## Computed band gap, density of states near the Fermi level and lattice parameter a of selected crystals of space group Imm2 that contain gallium

We calculated the band gap, density of states near the Fermi level and lattice parameter a of 7 crystals of space group Imm2 that contain gallium with PBE, using CP2K 2026.2. The results are summarized in the table. The band gaps here come from PBE, which usually underestimates them compared with measurement.

| crystal | band gap (eV) | DOS within 0.2 eV of the Fermi level (states/eV per atom) | a (Å) |
|---|---|---|---|
| Ga2InSbN2 | 0.0 | 0.186 | 3.2805 |
| SrGa2In2 | 0.0 | 0.309 | 4.6068 |
| SrAl2Ga2 | 0.0 | 0.237 | 4.4175 |
| Ga2In3As2N3 | 0.0 | 0.123 | 3.6995 |
| La2Al2GaAs | 0.0 | 0.244 | 4.3885 |
| BaAl2Ga2 | 0.0 | 0.270 | 4.5761 |
| Ga2BSb2As | 0.0 | 0.082 | 4.0249 |

The largest lattice parameter a in the table belongs to SrGa2In2, at 4.6068 Å, and the smallest to Ga2InSbN2, at 3.2805 Å. As a rule, the density of states near the Fermi level is higher where the lattice parameter a is larger, though the trend is not strict. For Ga2BSb2As and Ga2InSbN2, the relation is reversed. The lattice parameter a of Ga2BSb2As is larger (4.0249 Å against 3.2805 Å), but its density of states near the Fermi level is lower (0.082 states/eV per atom against 0.186 states/eV per atom). On average, the lattice parameter a is 4.4607 Å for the 3 crystals that contain aluminium, and 3.9029 Å for the rest.